This table reports calculated densities of states near the Fermi level for 13 crystals that contain sulfur. The calculations used LDA (VWN) in FLEUR MaX-R8.1. Structural relaxation preceded the calculations and was carried out with rVV10. The mean atomic mass follows from the formula alone and was not calculated.

| crystal | structure | mean atomic mass (u) | DOS within 0.2 eV of the Fermi level (states/eV per atom) |
|---|---|---|---|
| NbFeSe2S2 | P-6m2 | 61.8 | 0.729 |
| ReMoSe3S | P3m1 | 91.9 | 0.614 |
| ZrWTe2S2 | P-6m2 | 99.1 | 0.593 |
| HfVS4 | C2/m | 59.6 | 0.583 |
| VMoS4 | C2/m | 45.9 | 0.552 |
| PtMoS4 | P-6m2 | 69.9 | 0.523 |
| PbS2 | R-3m | 90.4 | 0.517 |
| VSnS4 | C2/m | 49.6 | 0.511 |
| NbWS4 | P-6m2 | 67.5 | 0.448 |
| ZrSnTe2S2 | P-6m2 | 88.2 | 0.380 |
| CdSnS2 | P4/mmm | 73.8 | 0.188 |
| CdPbS2 | P4/mmm | 95.9 | 0.151 |
| CdGeS2 | P4/mmm | 62.3 | 0.084 |

- Among the entries, the highest density of states near the Fermi level belongs to NbFeSe2S2, at 0.729 states/eV per atom, and the lowest to CdGeS2, at 0.084 states/eV per atom.
- The mean atomic mass shows no systematic dependence on the density of states near the Fermi level among these crystals.
- Although the density of states near the Fermi level of ZrWTe2S2 (0.593 states/eV per atom) is close to that of HfVS4 (0.583 states/eV per atom), the mean atomic mass is 99.1 u for ZrWTe2S2 and 59.6 u for HfVS4.